Calculated electron affinity, band gap and ionisation energy of films with (11-20) faces

This table holds the electron affinity, band gap and ionisation energy that I calculated for 13 films with (11-20) faces. The calculations were done with r2SCAN+D3(BJ)-ATM in the unnamed plane-wave code.

\begin{tabular}{lrrrrr}
\hline
crystal & crystal structure & film & electron affinity (eV) & band gap (eV) & ionisation energy (eV) \\
\hline
Ca2NCl(11-20) & R-3m & 5.4 Å & 1.85 & 0.9 & 2.78 \\
Y2O3(11-20) & P-3m1 & 9.2 Å & 1.18 & 3.2 & 4.34 \\
AlGaCu2O4(11-20) & P-3m1 & 4.4 Å & 3.51 & 1.1 & 4.64 \\
SiGe4Sn(11-20) & P3m1 & 4.1 Å, H-capped & 2.88 & 2.2 & 5.05 \\
Ga2SbP(11-20) & R3m & 4.1 Å & 3.65 & 1.7 & 5.39 \\
KSrCO3F(11-20) & P-6m2 & 13.1 Å & 1.46 & 4.3 & 5.76 \\
MgZn2O3(11-20) & P3m1 & 8.2 Å & 3.60 & 2.2 & 5.77 \\
ZnAlPS(11-20) & R3m & 9.6 Å & 3.93 & 2.1 & 6.07 \\
KBrO3(11-20) & R3m & 17.8 Å & 2.35 & 4.3 & 6.66 \\
RbBrO3(11-20) & R3m & 9.2 Å & 2.28 & 4.7 & 6.95 \\
MgSnO3(11-20) & R-3 & 5.3 Å & 4.47 & 2.6 & 7.11 \\
SrTa2O6(11-20) & P-31m & 7.9 Å & 3.12 & 4.7 & 7.84 \\
RbSbF6(11-20) & R-3 & 15.5 Å & 3.95 & 6.2 & 10.19 \\
\hline
\end{tabular}

- Sorting by band gap shows a tendency: the crystals with a larger band gap mostly have a higher ionisation energy.
- An exception is Y2O3(11-20): its band gap (3.2 eV) is larger than that of ZnAlPS(11-20) (2.1 eV), yet its ionisation energy (4.34 eV) is lower than that of ZnAlPS(11-20) (6.07 eV).
- Another exception concerns KSrCO3F(11-20) and MgSnO3(11-20): KSrCO3F(11-20) has the larger band gap (4.3 eV against 2.6 eV), yet its ionisation energy is lower than that of MgSnO3(11-20) (5.76 eV against 7.11 eV).
- Of all the crystals, RbSbF6(11-20) has the largest band gap, at 6.2 eV, and Ca2NCl(11-20) has the smallest, at 0.9 eV.